Calculation of formation energy, maximum zone-centre phonon frequency without LO shift and minimum optical phonon frequency for crystals of four elements

For 6 crystals of four elements, the formation energy, maximum zone-centre phonon frequency without LO shift and minimum optical phonon frequency were calculated with PW91 using SIESTA 5.4.2, and the values are given below.

| crystal | formation energy (eV/atom) | max. phonon at Γ, no LO shift (cm⁻¹) | min. optical phonon at Γ (cm⁻¹) |
|---|---|---|---|
| CaLiAlF6 (P312) | −3.730 | 556.2 | 122 |
| BaZr2SnO6 (Pmm2) | −3.073 | 690.9 | 59 |
| AlIn2SbP2 (I-4m2) | −0.263 | 368.2 | 45 |
| AlGaBiSb (P3m1) | −0.071 | 302.0 | 35 |
| Cd4PTe2Br (Pmm2) | −0.388 | 319.0 | 23 |
| Li2TaNbO6 (R-3) | −2.739 | 874.4 | −99 |

Where the maximum zone-centre phonon frequency without LO shift is higher, the formation energy is mostly lower. One exception is given by Li2TaNbO6, whose maximum zone-centre phonon frequency without LO shift (874.4 cm⁻¹) is higher than that of CaLiAlF6 (556.2 cm⁻¹) while its formation energy (−2.739 eV/atom) is higher than that of CaLiAlF6 (−3.730 eV/atom). Of all entries, AlGaBiSb has the highest formation energy, at −0.071 eV/atom, while CaLiAlF6 has the lowest, at −3.730 eV/atom. The phonon frequencies are tabulated with imaginary frequencies given a negative sign. An imaginary frequency signals that the structure, as set up, is not stable.